For this table I ran VASP with r2SCAN on 10 silicon vacancies in crystals that contain carbon and took their outward shift of the neighbours and density of states near the Fermi level from the output.

| crystal | crystal structure | defect | mean outward shift of neighbours (Å) | DOS within 0.4 eV of the Fermi level (states/eV per atom) |
|---|---|---|---|---|
| WMoSiC | P3m1 | Si vacancy, cell of 35 atoms | 0.0 | 0.465 |
| NbSiC2 | R3m | Si vacancy, cell of 27 atoms | 0.4 | 0.289 |
| NbSi3C4 | P3m1 | Si vacancy (site 1 of 3), cell of 31 atoms | 0.2 | 0.282 |
| TaSi4C5 | P3m1 | Si vacancy (site 2 of 4), cell of 39 atoms | 0.2 | 0.224 |
| WSi4C5 | R3m | Si vacancy (site 2 of 4), cell of 39 atoms | 0.2 | 0.220 |
| Si5GeC4 | Cm | Si vacancy (site 3 of 5), cell of 29 atoms | 0.3 | 0.200 |
| Si3Ge3C2 | P3m1 | Si vacancy (site 1 of 3), cell of 31 atoms | 0.1 | 0.154 |
| SiC | Imm2 | Si vacancy (site 3 of 3), cell of 29 atoms | 0.2 | 0.141 |
| Si5C3 | Cm | Si vacancy (next to 4 C), cell of 31 atoms | 0.4 | 0.089 |
| Si4GeSn2C5 | P3m1 | Si vacancy (site 1 of 4), cell of 35 atoms | -0.1 | 0.045 |

I looked for a trend between outward shift of the neighbours and density of states near the Fermi level, but the values look scattered.